## Elastic constant C33 and Young's modulus in crystals that contain molybdenum

Using UPET 0.3.1 and PET-OMAD-S, I worked out the elastic constant C33 and Young's modulus of 15 crystals that contain molybdenum. The results are gathered in the table.

\begin{tabular}{lrr}
\hline
crystal & C33 (GPa) & Young's modulus (GPa) \\
\hline
ZrMoTe8 (P422) & 83 & 43.0 \\
MoPb2 (P6\_222) & 190 & 104.3 \\
In6MoO12 (R-3) & 272 & 171.0 \\
Ta3MoS6 (R3) & 292 & 203.9 \\
VMoC (I-4m2) & 159 & 210.4 \\
Re6WMo (P-6m2) & 455 & 236.5 \\
W3Mo4 (R3m) & 405 & 277.8 \\
MoP (WC type) & 427 & 286.5 \\
TiMoN2 (P4/mmm) & 611 & 308.4 \\
W3MoN4 (P-6m2) & 576 & 312.4 \\
Ti4MoN5 (R-3m) & 401 & 353.6 \\
TaWMo3N5 (P3m1) & 597 & 357.3 \\
HfWMoC3 (P3m1) & 440 & 371.0 \\
TaVMo2C4 (R3m) & 477 & 402.8 \\
VMoC2 (P-3m1) & 716 & 530.2 \\
\hline
\end{tabular}

The highest Young's modulus in the table belongs to VMoC2, at 530.2 GPa, and the lowest to ZrMoTe8, at 43.0 GPa. The Young's modulus and the elastic constant C33 largely move in step: the higher the one, the higher the other, as a rule. The rule does not hold for Ti4MoN5 compared with Re6WMo. Its Young's modulus is higher (353.6 GPa versus 236.5 GPa), but its elastic constant C33 is lower (401 GPa versus 455 GPa). The 4 crystals that contain carbon average 378.6 GPa in Young's modulus. The remaining ones average 241.3 GPa.